### Computed elastic constant C11 and Young's modulus of crystals that contain cobalt

I ran MACE-MPA-0 calculations in MACE for 15 crystals that contain cobalt, and the table gives their elastic constant C11 and Young's modulus.

<table>
<tr><th>crystal</th><th>C11 (GPa)</th><th>Young's modulus (GPa)</th></tr>
<tr><td>La7Co3 (P6_3mc)</td><td>63.7</td><td>39.8</td></tr>
<tr><td>CoAuPb4 (I422)</td><td>81.9</td><td>38.8</td></tr>
<tr><td>Mn2CoAgSb2 (R3m)</td><td>116.6</td><td>70.2</td></tr>
<tr><td>Mn3Co3Sb2As (P-62m)</td><td>168.9</td><td>116.5</td></tr>
<tr><td>Ti2CoCuSb2 (R3m)</td><td>197.3</td><td>146.6</td></tr>
<tr><td>Hf2VCo (P4/mmm)</td><td>199.4</td><td>146.6</td></tr>
<tr><td>Co2PtSi6 (P-3m1)</td><td>245.6</td><td>133.9</td></tr>
<tr><td>Zr2Co3Ni (R-3m)</td><td>260.4</td><td>155.5</td></tr>
<tr><td>Ti3Co3Si2Ge (P-6)</td><td>264.9</td><td>198.9</td></tr>
<tr><td>TiNbAl2Co8 (R3m)</td><td>279.8</td><td>179.8</td></tr>
<tr><td>TiTaCo6 (P4/mmm)</td><td>298.3</td><td>253.2</td></tr>
<tr><td>BeCo (CsCl type)</td><td>301.9</td><td>253.4</td></tr>
<tr><td>Ta2Al3Co (R-3m)</td><td>310.1</td><td>259.2</td></tr>
<tr><td>Co3Ni4Cu3 (P4mm)</td><td>312.6</td><td>218.1</td></tr>
<tr><td>VCo6Si6 (P6/mmm)</td><td>322.3</td><td>252.6</td></tr>
</table>

Where the Young's modulus is higher, the elastic constant C11 is mostly higher too. An exception to this is TiTaCo6. Its Young's modulus (253.2 GPa) is higher than that of Co3Ni4Cu3 (218.1 GPa), yet its elastic constant C11 (298.3 GPa) is lower than the 312.6 GPa of Co3Ni4Cu3. The Young's modulus is highest for Ta2Al3Co (259.2 GPa) and lowest for CoAuPb4 (38.8 GPa). The mean Young's modulus is 111.1 GPa for the 3 crystals that contain antimony and 177.5 GPa for all other crystals in the table.